# Calculated band gaps for crystals that contain selenium

For 8 crystals that contain selenium I calculated the band gaps with PBE0@PBE, using GPAW, and collected the results below. These runs start from structures that PBEsol had already relaxed. Mean atomic mass is listed for reference. It follows from the formula.

| crystal | band gap (eV) | mean atomic mass (u) |
|---|---|---|
| PdSeO4 (C2/c) | 3.9 | 42 |
| Zn2SeS (Pmc2_1) | 3.6 | 60 |
| Cs2Pt3Se2S2 (Fmm2) | 3.1 | 119 |
| In2Se3 (P6_1) | 2.5 | 93 |
| ZnCdSe2 (R3m) | 2.3 | 84 |
| Cd4TeSe2S (Pmm2) | 2.0 | 96 |
| Cd3TeSe2 (P3m1) | 1.6 | 104 |
| GaTlTeSe (P4_2/mcm) | 1.1 | 120 |

Mean atomic mass and band gap tend to move in opposite directions here. The crystals with a higher mean atomic mass mostly show a smaller band gap. Compare Cs2Pt3Se2S2 and ZnCdSe2: Cs2Pt3Se2S2 has a mean atomic mass of 119 u and ZnCdSe2 one of 84 u, so Cs2Pt3Se2S2 has the higher mean atomic mass. Its band gap is larger, though: 3.1 eV for Cs2Pt3Se2S2, 2.3 eV for ZnCdSe2. With mean atomic mass values of 119 u and 120 u, Cs2Pt3Se2S2 and GaTlTeSe are almost level. Their band gap is not, at 3.1 eV for Cs2Pt3Se2S2 and 1.1 eV for GaTlTeSe. Mean band gap: 1.6 eV for the 3 crystals that contain tellurium, 3.1 eV for all others.